# Computed substitution energy, change in volume per atom and distance to the site's neighbours for arsenic-doped crystals

This table contains the substitution energy, change in volume per atom and distance to the site's neighbours of 16 arsenic-doped crystals. All values were obtained from calculations with r2SCAN in the unnamed code.

| crystal | crystal structure | defect | substitution energy (eV) | change in volume (%) | mean distance to neighbours (Å) |
|---|---|---|---|---|---|
| Si9GeC4 | Cm | As-doped, cell of 28 atoms | 0.79 | 0.42 | 1.997 |
| ZnO | wurtzite | As-doped, cell of 48 atoms | 3.58 | 1.61 | 2.067 |
| ZnCu2GeS4 | Pmn2_1 | As-doped, cell of 32 atoms | 1.54 | 0.97 | 2.354 |
| TaWN2 | Pmm2 | As-doped, cell of 24 atoms | 4.99 | 5.26 | 2.405 |
| CdCu2GeTe4 | I-42m | As-doped, cell of 32 atoms | 0.61 | −1.64 | 2.439 |
| Si3Ge2 | C2/m | As-doped, cell of 40 atoms | 0.57 | −0.21 | 2.465 |
| ZnCdSeS | Pmm2 | As-doped, cell of 32 atoms | 2.47 | 0.70 | 2.491 |
| YPt2Ge2 | Cmme | As-doped, cell of 30 atoms | 0.27 | 0.37 | 2.519 |
| ZnHg2Te3 | Cm | As-doped, cell of 24 atoms | 0.96 | −2.36 | 2.535 |
| Ge3Sn | Fmm2 | As-doped, cell of 32 atoms | 0.37 | −0.78 | 2.547 |
| Ta3S5 | P1 | As-doped, cell of 32 atoms | 2.21 | 0.52 | 2.577 |
| GeSnSeS3 | C2/m | As-doped, cell of 24 atoms | 1.73 | 1.08 | 2.631 |
| Cd3SeS2 | P-3m1 | As-doped, cell of 24 atoms | 2.18 | 1.00 | 2.762 |
| Sc2BiP | P6_3/mmc | As-doped, cell of 32 atoms | −1.23 | −1.37 | 2.829 |
| In4Te3 | R-3m | As-doped, cell of 28 atoms | 1.11 | 0.15 | 3.129 |
| La2Sb | I4/mmm | As-doped, cell of 30 atoms | −0.17 | −1.30 | 3.294 |

Among these crystals, the substitution energy is highest for As-doped TaWN2 (4.99 eV) and lowest for As-doped Sc2BiP (−1.23 eV). On the whole, the change in volume per atom is larger where the substitution energy is higher. The tendency does not hold for As-doped ZnHg2Te3 and As-doped YPt2Ge2. The substitution energy is 0.96 eV for As-doped ZnHg2Te3 and 0.27 eV for As-doped YPt2Ge2, but the change in volume per atom of As-doped ZnHg2Te3, −2.36 %, is smaller than the 0.37 % of As-doped YPt2Ge2. Only neutral defects are treated, with energies defined relative to the pure elements as the source and sink of atoms.